**Crystals of four elements: longitudinal speed of sound and volume per atom**

Below are the longitudinal speed of sound and volume per atom of 13 crystals of four elements. They come from PET-MAD-S 1.6 calculations in UPET.

```
crystal      structure  longitudinal speed of sound (km/s)  volume per atom (Å³)
YAl2InN4          P2/m                                 7.9                  10.8
LuYB4C4           P4/m                                 7.1                  10.0
TiW2Si5Ge         I4mm                                 6.5                  13.8
WMoSiGe           P3m1                                 6.1                  15.4
Ir2RuWO8          Cmm2                                 6.0                  10.8
Ba2Sn2N3F3          Cm                                 4.7                  16.6
Al2In2Se5S          C2                                 4.7                  22.5
CdCu3SeS3         Amm2                                 4.3                  19.6
NbAuGeC            R3m                                 4.1                  17.8
Al2CdSnSb4          Cm                                 3.9                  32.0
GaIn3Sb3As        Pmm2                                 3.8                  31.7
Mg2Hg4Se3S3       P3m1                                 3.4                  26.8
Pb4TeSe2S         C2/m                                 3.1                  30.2
```

A trend links the two properties. When the volume per atom is larger, the longitudinal speed of sound is usually lower. Al2In2Se5S and NbAuGeC go against this trend. The volume per atom of Al2In2Se5S is larger (22.5 Å³ against 17.8 Å³). Yet its longitudinal speed of sound is higher: 4.7 km/s against 4.1 km/s.

YAl2InN4 has the highest longitudinal speed of sound, 7.9 km/s. Pb4TeSe2S has the lowest longitudinal speed of sound, 3.1 km/s. On average, the longitudinal speed of sound is 3.9 km/s for the 4 crystals that contain selenium. For the rest, it is 5.6 km/s.